Calculations with Quantum ESPRESSO at the PBE level supply the density of states near the Fermi level and work function of the 9 films that contain gold assembled in the table.

| crystal | crystal structure | film | DOS within 0.2 eV of the Fermi level (states/eV per atom) | work function (eV) |
|---|---|---|---|---|
| AuPdSn2(10-10) | – | 15 Å, Sn at the surface | 0.46 | 4.24 |
| InAu2BiSb2(11-20) | R3m | 9.3 Å | 0.40 | 4.28 |
| InCuAuSb(11-20) | P3m1 | 8.6 Å | 0.54 | 4.47 |
| AgAu(110) | P4/mmm | 6.2 Å | 0.38 | 4.64 |
| TiAu3(100) | I4/mmm | 8.5 Å | 0.73 | 4.71 |
| CoAuSi4(11-20) | R-3m | 3.9 Å | 0.50 | 4.72 |
| AgAu2Pd(11-20) | P-6m2 | 4.3 Å | 0.65 | 4.96 |
| Ta2Au(001) | – | 10 Å, Au at the surface | 0.94 | 4.97 |
| AuPdPt2(100) | – | 9 Å, Au at the surface | 1.56 | 5.54 |

In most of these crystals a larger work function is matched by a higher density of states near the Fermi level, although this holds as a tendency rather than a rule. One departure from the trend concerns AgAu(110) and AuPdSn2(10-10). Although the work function of AgAu(110) is larger, at 4.64 eV compared with 4.24 eV, its density of states near the Fermi level is lower, 0.38 states/eV per atom against 0.46 states/eV per atom. The largest work function in the set belongs to AuPdPt2(100) (5.54 eV), and the smallest to AuPdSn2(10-10) (4.24 eV).